# Crystals of space group R-3: band gaps

Below are calculated values of the band gaps for 7 crystals of space group R-3. The method throughout was r2SCAN, run in VASP. The crystal structures had been relaxed beforehand with PBEsol. The mean atomic mass is not a calculated result. It follows directly from the formula.

| crystal | band gap (eV) | mean atomic mass (u) |
|---|---|---|
| Al2O3 | 6.79 | 20 |
| NaSbO3 | 3.43 | 39 |
| La4Zr3O12 | 4.51 | 54 |
| TaNbAg2O6 | 1.73 | 59 |
| Li2TaNbSe6 | 0.00 | 76 |
| Li2NbBiSe6 | 0.00 | 79 |
| LiBiBr6 | 0.00 | 87 |

Mean atomic mass and band gap broadly run against each other here: a higher mean atomic mass usually comes with a smaller band gap. La4Zr3O12 goes against this: its mean atomic mass is higher than that of NaSbO3 (54 u against 39 u), yet its band gap is larger (4.51 eV against 3.43 eV). Of the crystals listed, 4 contain oxygen. Their mean band gap is 4.12 eV, whilst the others come to 0.00 eV.